I calculated the minimum direct gaps of 11 crystals that contain gallium with PBEsol in ABINIT and list the results in the table below. I list the mean atomic mass for reference. It follows from the chemical formula rather than from the calculations.

```
crystal,structure,mean atomic mass (u),minimum direct gap (eV)
GaIn2P3,P3m1,65.4,0.52
ScGaAsP,P3m1,55.1,0.98
AlGa3As2P2,Cm,56.0,1.21
YGa4InN6,Cm,47.2,1.27
YAlGa2N4,Pm,38.9,1.82
Al2GaP3,P3m1,36.1,2.02
Al2Ga3N5,R3m,33.3,2.29
Al3GaO6,Pm,24.7,2.88
GaAlN2,Pmn2_1,31.2,2.90
Al2GaBN4,P3m1,23.8,3.43
GaBO3,R-3c,25.7,4.17
```

GaBO3 shows the largest minimum direct gap in the table, 4.17 eV, while GaIn2P3 shows the smallest, 0.52 eV. As a rule, though not without exceptions, the crystals with a higher mean atomic mass are those whose minimum direct gap is smaller. An exception is found for AlGa3As2P2 and ScGaAsP: the mean atomic mass of AlGa3As2P2 is higher (56.0 u against 55.1 u), yet its minimum direct gap is larger (1.21 eV against 0.98 eV). I find a mean minimum direct gap of 1.18 eV for the 4 crystals that contain phosphorus, and of 2.68 eV for all others.